**Computed maximum atomic spin moments of crystals that contain nickel**

The maximum atomic spin moments of 7 crystals that contain nickel were determined by PBE calculations in CP2K and are presented below. The crystal structures entering these calculations had been optimized with PBEsol. The mean atomic mass requires no calculation and is obtained from the chemical formula.

```
crystal             mean atomic mass (u)  max. spin moment of an atom (μB)
Co5Ni3SiGe3 (P3m1)                 59.73                               0.6
AlGaNi6 (P4/mmm)                   56.11                               0.3
GaNi3 (Cu3Au type)                 61.45                               0.3
NiCO3 (R-3c)                       23.74                               1.6
TiZnNi3SiO8 (R3m)                  31.81                               1.6
Mn2NiAuSb2 (P-62m)                101.51                               4.2
MnZn2Al2Ni3 (P4mm)                 51.97                               3.0
```

For the crystals listed, the maximum atomic spin moment shows no evident dependence on the mean atomic mass.